In the following table, 8 crystals of four elements are compared by their minimum direct gaps, as calculated with revPBE in GPAW. For the relaxation of the structures, which was done first, PBE was used. Values of the mean atomic mass come from the chemical formula alone and are not outputs of the calculations.

```
crystal	structure	mean atomic mass (u)	minimum direct gap (eV)
SnPb4Te4Se	Imm2	153.7	0.551
CsRbPtCl6	F-43m	69.6	1.991
BaSrZr2O6	Cmmm	50.3	3.441
LaAl2BiO6	R32	49.8	2.789
Zn2GeSnO6	R3	41.8	1.217
NaYZr2O6	Fm-3m	39.0	2.500
K2NaGaP2	Ibam	38.8	1.491
LaScAl2O6	P4/mmm	33.4	2.492
```

- Within this set, the mean atomic mass does not follow the minimum direct gap in any recognizable way.
- A mean minimum direct gap of 2.488 eV is found for the 5 crystals that contain oxygen, against 1.344 eV for all others in the table.
- Of the crystals listed, BaSrZr2O6 has the largest minimum direct gap, at 3.441 eV, and SnPb4Te4Se has the smallest, at 0.551 eV.

Calculations of this kind do not show whether all of these crystals can be made, and some of them exist only on paper.